# Computed densities of states near the Fermi level for crystals of space group Fm-3m

This entry records the densities of states near the Fermi level of 7 crystals of space group Fm-3m. The values came from rSCAN calculations run in VASP. Structures used here came from an earlier relaxation with r2SCAN. The mean atomic mass in the table was not calculated in these runs. It follows from the formula.

| crystal | DOS within 0.2 eV of the Fermi level (states/eV per atom) | mean atomic mass (u) |
|---|---|---|
| Pt7Sb | 1.050 | 185.9 |
| Ir7Sb | 0.758 | 183.4 |
| Pd7Sb | 1.154 | 108.3 |
| Ni7Sb | 1.150 | 66.6 |
| Sr2PdWO6 | 0.299 | 56.1 |
| RbLaV2O6 | 0.340 | 42.2 |
| SrCaNb2O6 | 0.238 | 41.0 |

The highest density of states near the Fermi level in the table was found for Pd7Sb, at 1.154 states/eV per atom. The lowest density of states near the Fermi level was that of SrCaNb2O6, at 0.238 states/eV per atom. Crystals with a higher mean atomic mass mostly had a higher density of states near the Fermi level as well.

Against this tendency, the density of states near the Fermi level of Pt7Sb (1.050 states/eV per atom) was lower than that of Pd7Sb (1.154 states/eV per atom), even though Pt7Sb had the higher mean atomic mass (185.9 u against 108.3 u). Averaged over the 3 crystals that contain oxygen, the density of states near the Fermi level was 0.292 states/eV per atom, against 1.028 states/eV per atom for the rest.